Outward shift of the neighbours, defect formation energy, maximum shift of a host atom and gap between filled and empty levels of point defects in crystals that contain tungsten

I ran r2SCAN+rVV10 calculations in VASP 6.6.1 for 7 point defects in crystals that contain tungsten and collected their outward shift of the neighbours, defect formation energy, maximum shift of a host atom and gap between filled and empty levels in the table below.

```
crystal     crystal structure                                                           defect  mean outward shift of neighbours (Å)  defect formation energy (eV)  max. shift of a host atom (Å)  gap between filled and empty levels (eV)
WTe2                 P6_3/mmc                               W-on-Te antisite, cell of 24 atoms                                -0.262                         5.125                          0.270                                     0.000
W3MoTe4Se4                 Pm  Mo-on-W antisite (next to 2 Se, 4 Te and 2 W), cell of 24 atoms                                 0.001                        -0.515                          0.017                                     0.000
WMoTeSe3                 P3m1                 W-on-Se antisite (site 3 of 3), cell of 24 atoms                                -0.143                         6.110                          0.143                                     0.000
W2Te2SeS                 P3m1                                      S vacancy, cell of 23 atoms                                -0.019                         4.186                          0.058                                     0.114
WMo3Se8                  Pmm2                Mo-on-Se antisite (site 4 of 4), cell of 24 atoms                                -0.056                         4.943                          0.066                                     0.126
W2TeSe3                  P3m1                       Se vacancy (site 3 of 6), cell of 35 atoms                                -0.068                         3.560                          0.071                                     0.174
WMoSe4                   C2/m                               Mo-on-W antisite, cell of 24 atoms                                 0.000                        -0.428                          0.007                                     1.022
```

The data show an inverse link between maximum shift of a host atom and outward shift of the neighbours, although some crystals may not follow it. One exception is the Mo-on-W antisite in W3MoTe4Se4: its maximum shift of a host atom is larger than that of the Mo-on-W antisite in WMoSe4 (0.017 Å against 0.007 Å), yet its outward shift of the neighbours is larger (0.001 Å against 0.000 Å). The W-on-Te antisite in WTe2 has the largest maximum shift of a host atom in the table, at 0.270 Å, and the Mo-on-W antisite in WMoSe4 the smallest maximum shift of a host atom, at 0.007 Å.